Calculations with PBEsol+DMFT in w2dynamics were carried out for 12 crystals that contain ruthenium. The table gives the resulting quasiparticle mass enhancement, Sommerfeld coefficient and maximum lasting d-shell moment. The geometries were taken from an earlier relaxation carried out with r2SCAN. The DMFT results are for the paramagnetic state at 600 K.

```
crystal                    mass enhancement  Sommerfeld coefficient γ (mJ/(K²·mol of atoms))  max. lasting moment of a d shell (μB)
HfRu2Si2 (I4/mmm)                      1.06                                            0.752                                   0.00
SrRuO3 (cubic perovskite)              2.26                                            7.686                                   1.07
Sr2RuO4 (I4/mmm)                       1.94                                            2.668                                   0.84
TaRuN (P4/nmm)                         1.22                                            1.673                                   0.19
K2ZrRuO6 (Fm-3m)                       1.91                                            3.067                                   1.09
Al2Ru (Cmcm)                           1.12                                            0.803                                   0.09
Ta2VRu2N5 (P-6m2)                      1.24                                            2.760                                   0.33
NbRuGe (P-6m2)                         1.12                                            1.254                                   0.05
GaRu3Ge2 (P6/mmm)                      1.33                                            3.998                                   0.28
TiTaRu2 (Heusler)                      1.15                                            2.199                                   0.11
IrRu (WC type)                         1.11                                            2.324                                   0.11
Ru2SiGe3 (P3m1)                        1.11                                            1.397                                   0.12
```

The maximum lasting d-shell moment ranges from 0.00 μB for HfRu2Si2 to 1.09 μB for K2ZrRuO6. In general, the quasiparticle mass enhancement is larger where the maximum lasting d-shell moment is larger, with some exceptions. One departure from the trend concerns IrRu and NbRuGe. With a maximum lasting d-shell moment of 0.11 μB, IrRu lies above NbRuGe at 0.05 μB, but its quasiparticle mass enhancement, 1.11, is smaller than that of NbRuGe, 1.12. The comparison of Ru2SiGe3 with Al2Ru gives a further counterexample. Here Ru2SiGe3 has the larger maximum lasting d-shell moment (0.12 μB versus 0.09 μB), and its quasiparticle mass enhancement, at 1.11, is nevertheless smaller than the value of 1.12 for Al2Ru. Averaged over the 3 crystals that contain oxygen, the maximum lasting d-shell moment is 1.00 μB. For the others, the average is 0.14 μB.